# Ionisation energy, electron affinity and band gap of films with (110) faces that contain fluorine

This table covers 11 films with (110) faces that contain fluorine. For each crystal it gives the ionisation energy, electron affinity and band gap. The values come from calculations with HSE06@PBE in GPAW. Structure relaxation was done separately, with PBEsol.

| crystal | crystal structure | film | ionisation energy (eV) | electron affinity (eV) | band gap (eV) |
|---|---|---|---|---|---|
| Cs2InAgF6(110) | Fm-3m | 9.6 Å | 7.654 | 3.44 | 4.2 |
| LiAlF4(110) | P-43m | 5.9 Å | 11.709 | 2.61 | 9.1 |
| MgF2(110) | rutile | 13.1 Å | 10.769 | 2.52 | 8.2 |
| Li3Al3Br2F10(110) | – | 9 Å, Br at the surface | 8.245 | 2.39 | 5.9 |
| Li3Al3H2F10(110) | – | 9 Å, H at the surface | 8.641 | 1.52 | 7.1 |
| LiF(110) | rock salt | 21.3 Å | 8.993 | 0.93 | 8.1 |
| SrF2(110) | fluorite | 10.2 Å | 8.250 | 0.78 | 7.5 |
| KF(110) | rock salt | 9.4 Å | 7.412 | 0.77 | 6.6 |
| Na2HF(110) | P4/mmm | 7.0 Å | 5.296 | 0.69 | 4.6 |
| BaSrF4(110) | – | 8 Å, Ba at the surface | 7.861 | 0.66 | 7.2 |
| CsF(110) | rock salt | 12.6 Å | 6.846 | 0.65 | 6.2 |

The ionisation energy and the band gap tend to rise together. There may be exceptions. An exception is Cs2InAgF6(110). Its ionisation energy of 7.654 eV is higher than the 6.846 eV of CsF(110). Its band gap of 4.2 eV is smaller than the 6.2 eV of CsF(110).

The mean ionisation energy is 9.397 eV for the 4 crystals that contain lithium. It is 7.727 eV for the others. LiAlF4(110) has the highest ionisation energy, with 11.709 eV. Na2HF(110) has the lowest, with 5.296 eV.